### Crystals of two elements and their elastic constant C44 and elastic constant C33

This update covers 17 crystals of two elements, with the elastic constant C44 and elastic constant C33 of each calculated with PBE+D3(BJ) in CP2K 2026.2.

| crystal | structure | C44 (GPa) | C33 (GPa) |
|---|---|---|---|
| SnO2 | rutile | 85.0 | 357.39 |
| BaSi2 | P6/mmm | 49.0 | 100.68 |
| InN | wurtzite | 45.6 | 211.72 |
| AlP | wurtzite | 38.4 | 178.37 |
| Sn3N4 | P6_3/m | 36.8 | 245.67 |
| ZnO | wurtzite | 33.5 | 222.07 |
| Sb2Se3 | R-3m | 32.5 | 50.08 |
| Sb2S3 | R-3m | 32.1 | 49.83 |
| BiSb | R3m | 27.6 | 48.00 |
| ZnS | wurtzite | 26.7 | 147.08 |
| Ba3Si2 | P4_32_12 | 24.1 | 62.72 |
| Ge3Pb | P3m1 | 23.0 | 94.52 |
| Ba3Ge2 | P4_32_12 | 21.5 | 58.16 |
| Li3Ag | P6_3/mmc | 15.1 | 65.64 |
| Tl2Te5 | I4/m | 10.9 | 47.64 |
| Ag2Bi3 | P-3m1 | 10.4 | 75.74 |
| LiCl | wurtzite | 8.5 | 37.17 |

None of the other crystals reaches the elastic constant C44 of SnO2, which is 85.0 GPa, and none goes below that of LiCl, which is 8.5 GPa. Where the elastic constant C44 is higher, the elastic constant C33 is usually higher too. Compare BiSb with Ag2Bi3. The elastic constant C44 is higher for BiSb (27.6 GPa against 10.4 GPa), but the elastic constant C33 of BiSb is lower (48.00 GPa against 75.74 GPa).